## On the mean nearest-neighbour distance and formation energy of crystals that contain tantalum

Collected below are the mean nearest-neighbour distance and formation energy of 13 crystals that contain tantalum, obtained from PET-OMAD-S calculations carried out with UPET 0.3.1.

| crystal | structure | mean nearest-neighbour distance (Å) | formation energy (eV/atom) |
|---|---|---|---|
| TaAl2W3Mo2 | C2 | 2.552 | -0.1304 |
| TaRu3 | Cu3Au type | 2.723 | -0.2035 |
| TaInRu2 | Heusler | 2.726 | -0.2988 |
| Zr2TaWSi4 | Pmmm | 2.593 | -0.3289 |
| TaVSi2Ge2 | Cm | 2.609 | -0.3454 |
| TaPbSe2 | P-6m2 | 2.688 | -0.6919 |
| TaPdSi | Pnma | 2.484 | -0.6924 |
| TiTaW2N4 | P3m1 | 1.948 | -0.6965 |
| Ta2Se3 | P2_1/m | 2.565 | -0.8006 |
| Ta2AsP | Imm2 | 2.534 | -0.8093 |
| Ti2TaC3 | P-3m1 | 2.164 | -0.9043 |
| Ta3CN2 | Imm2 | 2.091 | -0.9830 |
| HfTiTaN3 | P-3m1 | 2.168 | -1.6644 |

At the upper end of the mean nearest-neighbour distance values stands TaInRu2 with 2.726 Å. The lower end is held by TiTaW2N4, with 1.948 Å. A higher formation energy generally goes along with a larger mean nearest-neighbour distance in this table. The tendency is not without exceptions. Thus TaAl2W3Mo2 has a higher formation energy than TaPbSe2 (-0.1304 eV/atom against -0.6919 eV/atom), yet its mean nearest-neighbour distance is smaller: 2.552 Å compared with 2.688 Å. Between TaPdSi and TiTaW2N4, the formation energy hardly differs (-0.6924 eV/atom compared with -0.6965 eV/atom), while the mean nearest-neighbour distance differs markedly (2.484 Å compared with 1.948 Å).